The table below lists bulk modulus, Poisson's ratio, shear modulus and elastic constant C33 for 18 crystals that contain tungsten, all calculated with PBEsol in the unnamed code.

```
crystal	bulk modulus (GPa)	Poisson's ratio	shear modulus (GPa)	C33 (GPa)
Hf2WC3 (I4/mmm)	291.3	0.2205	200.14	655.25
Ta2WN3 (P-62m)	338.0	0.3142	143.34	645.89
Nb2W2C3 (I4/mmm)	305.9	0.2602	174.62	591.89
ZrNb2WN4 (P3m1)	328.1	0.2759	172.87	564.30
WO2 (rutile)	313.5	0.2833	158.80	544.79
HfW2C3 (P-3m1)	341.5	0.2658	189.55	534.11
W2Si3Ge (P4mm)	220.9	0.1728	184.90	503.24
WMo8 (I4/mmm)	285.4	0.3010	130.94	502.52
Al2WMo5 (P-4m2)	244.1	0.2675	134.35	476.68
Ta2WMo3 (P4/mmm)	264.3	0.3107	114.54	456.98
AlWCN (P3m1)	221.2	0.3607	67.96	441.68
Nb4WMo5 (P4/mmm)	245.3	0.3158	103.04	430.20
Zr2WN3 (P-3m1)	304.6	0.3102	132.35	420.31
Ti5Ru4W (P4/mmm)	227.6	0.2966	107.08	403.08
TaNbW2 (P4/mmm)	257.4	0.3529	83.94	402.21
Ta5W4Mo (P4/mmm)	260.8	0.3581	81.75	388.98
Al10WMo (P312)	130.1	0.1895	101.90	290.57
WPbO4 (I4_1/a)	74.6	0.3465	25.51	95.33
```

A higher elastic constant C33 goes, on the whole, with a higher bulk modulus. Against the trend, W2Si3Ge combines a higher elastic constant C33 than Zr2WN3 (503.24 GPa versus 420.31 GPa) with a lower bulk modulus (220.9 GPa versus 304.6 GPa). The 3 crystals that contain aluminium have a mean bulk modulus of 198.5 GPa. The others average 270.6 GPa. Of the crystals listed, HfW2C3 has the highest bulk modulus, 341.5 GPa, and WPbO4 the lowest, 74.6 GPa.